The following table holds calculated defect formation energy and outward shift of the neighbours for 15 gallium vacancies. The calculations used MACE-MPA-0 and were run in MACE.

| crystal | crystal structure | defect | defect formation energy (eV) | mean outward shift of neighbours (Å) |
|---|---|---|---|---|
| CaGa2O4 | spinel | Ga vacancy, cell of 27 atoms | 7.910 | 0.302 |
| InGaZnO4 | R3m | Ga vacancy, cell of 27 atoms | 8.087 | 0.205 |
| MgAlGaO4 | R3m | Ga vacancy, cell of 27 atoms | 7.411 | 0.198 |
| ScGaN2 | R-3m | Ga vacancy, cell of 27 atoms | 2.159 | 0.152 |
| GaAl3N4 | R-3m | Ga vacancy, cell of 31 atoms | 3.351 | 0.097 |
| GaAs | R-3m | Ga vacancy, cell of 27 atoms | 1.215 | -0.058 |
| GaAlP2 | R3m | Ga vacancy, cell of 27 atoms | 2.798 | -0.117 |
| Al3Ga2P5 | Cm | Ga vacancy (site 1 of 2), cell of 29 atoms | 2.838 | -0.123 |
| Ga3AsP2 | Imm2 | Ga vacancy (next to 1 As and 3 P), cell of 29 atoms | 2.680 | -0.156 |
| GaIn2As3 | I-4m2 | Ga vacancy, cell of 29 atoms | 1.987 | -0.173 |
| GaInAs2 | R3m | Ga vacancy, cell of 27 atoms | 1.916 | -0.183 |
| AlGa2As3 | Cm | Ga vacancy (site 1 of 2), −1.6% biaxial strain in the (10-10) plane, cell of 23 atoms | 2.564 | -0.279 |
| Ga6TeSe5 | – | Ga vacancy (next to 1 Ga, 2 Se and 1 Te), sheet, cell of 35 atoms | 1.838 | -0.286 |
| GaBSb2 | R3m | Ga vacancy, cell of 27 atoms | 0.255 | -0.304 |
| GaInSe2 | – | Ga vacancy, sheet, cell of 31 atoms | 1.890 | -0.598 |

Crystals with a higher defect formation energy tend to have a larger outward shift of the neighbours as well, though not without exception. The tendency does not hold for the Ga vacancy in AlGa2As3 and the Ga vacancy in GaAs. Although the Ga vacancy in AlGa2As3 has a higher defect formation energy (2.564 eV, compared with 1.215 eV), its outward shift of the neighbours is smaller: -0.279 Å against -0.058 Å. Likewise, the Ga vacancy in Al3Ga2P5 has the higher defect formation energy when compared with the Ga vacancy in ScGaN2 (2.838 eV against 2.159 eV), but the outward shift of the neighbours of the Ga vacancy in Al3Ga2P5, -0.123 Å, is smaller than that of the Ga vacancy in ScGaN2, 0.152 Å. Averaged over the 3 crystals that contain oxygen, the outward shift of the neighbours is 0.235 Å. Over the remaining crystals it is -0.169 Å. Similar defect formation energies, 1.916 eV and 1.890 eV, go with clearly different outward shifts of the neighbours in the Ga vacancy in GaInAs2 and the Ga vacancy in GaInSe2: -0.183 Å and -0.598 Å. With 0.302 Å, the Ga vacancy in CaGa2O4 has the largest outward shift of the neighbours of all, while the outward shift of the neighbours of the Ga vacancy in GaInSe2, -0.598 Å, is the smallest in the table.

Each defect is neutral, and its energy is stated for exchange of atoms with the pure elements.